Results for crystals that contain iron: formation energy, mean nearest-neighbour distance, density of states near the Fermi level and net spin moment per atom

The table lists the formation energy, mean nearest-neighbour distance, density of states near the Fermi level and net spin moment per atom of 10 crystals that contain iron, which I calculated with PBEsol in GPAW.

\begin{tabular}{lrrrr}
\hline
crystal & formation energy (eV/atom) & mean nearest-neighbour distance (Å) & DOS within 0.2 eV of the Fermi level (states/eV per atom) & net moment per atom (μB) \\
\hline
FePd2Ir (Heusler) & 0.30 & 2.6380 & 1.44 & 0.8 \\
FeCo4 (C2/m) & 0.03 & 2.4421 & 1.00 & 1.8 \\
Fe3CoNiPt (P4mm) & -0.04 & 2.4823 & 0.97 & 1.8 \\
FeCo2Ni (P4/mmm) & -0.02 & 2.4647 & 0.92 & 1.6 \\
FeCoNi (C2/m) & 0.00 & 2.4520 & 0.86 & 1.6 \\
Mn2FeGe (Ama2) & -0.11 & 2.4756 & 0.79 & 1.2 \\
FeRu2Si (Heusler) & -0.35 & 2.5315 & 0.72 & 0.9 \\
FeMo7 (Im-3m) & 0.06 & 2.6813 & 0.69 & 0.2 \\
La2TiFeO6 (P4/mmm) & -2.89 & 2.0634 & 0.39 & 0.2 \\
Ba2FeHgO4 (P4/mmm) & -1.85 & 2.2306 & 0.21 & 0.4 \\
\hline
\end{tabular}

Split by whether they contain cobalt, the crystals give mean net spin moments per atom of 1.7 μB (the 4 that do) and 0.6 μB (the rest). In general, where the density of states near the Fermi level is higher, the net spin moment per atom tends to be larger too. FePd2Ir and FeCoNi go against this. FePd2Ir has the higher density of states near the Fermi level of the two (1.44 states/eV per atom against 0.86 states/eV per atom), but its net spin moment per atom of 0.8 μB is smaller than the 1.6 μB of FeCoNi.